**Calculated defect formation energy, outward shift of the neighbours, maximum shift of a host atom and density of states near the Fermi level of strontium vacancies**

Calculated values of defect formation energy, outward shift of the neighbours, maximum shift of a host atom and density of states near the Fermi level are tabulated for 10 strontium vacancies. The method is PBEsol and the program VASP.

| crystal | crystal structure | defect | defect formation energy (eV) | mean outward shift of neighbours (Å) | max. shift of a host atom (Å) | DOS within 0.4 eV of the Fermi level (states/eV per atom) |
|---|---|---|---|---|---|---|
| SrCd2SbP | P3m1 | Sr vacancy, cell of 29 atoms | 3.649 | -0.05 | 0.185 | 0.21 |
| SrZn2Sb2 | P-3m1 | Sr vacancy, cell of 29 atoms | 3.296 | -0.11 | 0.115 | 0.22 |
| SrHfNi2Sb2 | R3m | Sr vacancy, cell of 23 atoms | 2.747 | -0.03 | 0.070 | 0.26 |
| SrAl4 | I4/mmm | Sr vacancy, cell of 24 atoms | 2.838 | -0.02 | 0.068 | 0.28 |
| SrCuSb | P6_3/mmc | Sr vacancy, cell of 23 atoms | 3.465 | -0.02 | 0.062 | 0.33 |
| SrAg2Si2 | I4/mmm | Sr vacancy, cell of 24 atoms | 3.931 | -0.02 | 0.034 | 0.36 |
| SrAlSi | P-6m2 | Sr vacancy, cell of 23 atoms | 2.879 | -0.07 | 0.266 | 0.38 |
| SrPd3O4 | Pm-3n | Sr vacancy, cell of 31 atoms | 6.825 | 0.02 | 0.055 | 0.50 |
| SrCd | CsCl type | Sr vacancy, cell of 31 atoms | 2.079 | -0.02 | 0.059 | 0.77 |
| SrTiSi2 | Pmc2_1 | Sr vacancy, cell of 31 atoms | 2.346 | -0.09 | 0.409 | 0.81 |

At 0.409 Å, the maximum shift of a host atom of the Sr vacancy in SrTiSi2 is the largest in the table. That of the Sr vacancy in SrAg2Si2, 0.034 Å, is the smallest. Crystals with a larger outward shift of the neighbours mostly have a smaller maximum shift of a host atom. The tendency does not hold for the Sr vacancy in SrAlSi and the Sr vacancy in SrZn2Sb2. Although the Sr vacancy in SrAlSi has the larger outward shift of the neighbours of the two (-0.07 Å, -0.11 Å), its maximum shift of a host atom of 0.266 Å is larger than the 0.115 Å of the Sr vacancy in SrZn2Sb2. Splitting the table, the 3 crystals that contain silicon average 0.236 Å in maximum shift of a host atom, while the others average 0.088 Å.

Energies are given for neutral defects, taking the pure elements as the source and sink of atoms.